## Point defects in crystals that contain indium: distance to the site's neighbours and change in volume per atom

Using UPET with PET-OMat-S, we computed the distance to the site's neighbours and change in volume per atom of 12 point defects in crystals that contain indium. The results are listed in the table.

```
crystal,crystal structure,defect,mean distance to neighbours (Å),change in volume (%)
Al2Ga3In2As7,Cm,"Zn-doped, cell of 28 atoms",2.486,-0.3
GaIn5As4P2,Pm,"Pb-doped, cell of 24 atoms",2.745,1.5
Sc2AlInO6,R3,"Hf-doped, cell of 40 atoms",2.099,0.3
AlInP2,P-4m2,25% Pb,2.679,2.0
In5CuSe8,F-43m,"Co-doped, cell of 28 atoms",2.471,-3.7
ZrTiInC,P-6m2,25% V,2.105,-1.4
GaIn5SbP5,P3m1,20% Se,2.773,4.9
InOF,Fddd,"Sn-doped, cell of 24 atoms",2.124,0.9
Y2ScInN4,R3m,6.25% C,2.373,0.8
AlGa4In3N8,Pm,6.25% C,2.039,0.8
InSe,rock salt,"Al-doped, cell of 32 atoms",2.686,-0.8
In3SbAsP,Imm2,"Sn-doped, cell of 30 atoms",2.805,0.1
```

- Sn-doped In3SbAsP came out with the largest distance to the site's neighbours, 2.805 Å, and AlGa4In3N8 with 6.25% C with the smallest distance to the site's neighbours, 2.039 Å.
- Across the table, the distance to the site's neighbours did not follow the change in volume per atom in any clear way.
- Splitting the table into the 4 crystals that contain phosphorus and the rest gave a mean distance to the site's neighbours of 2.751 Å for the first group and 2.298 Å for the second.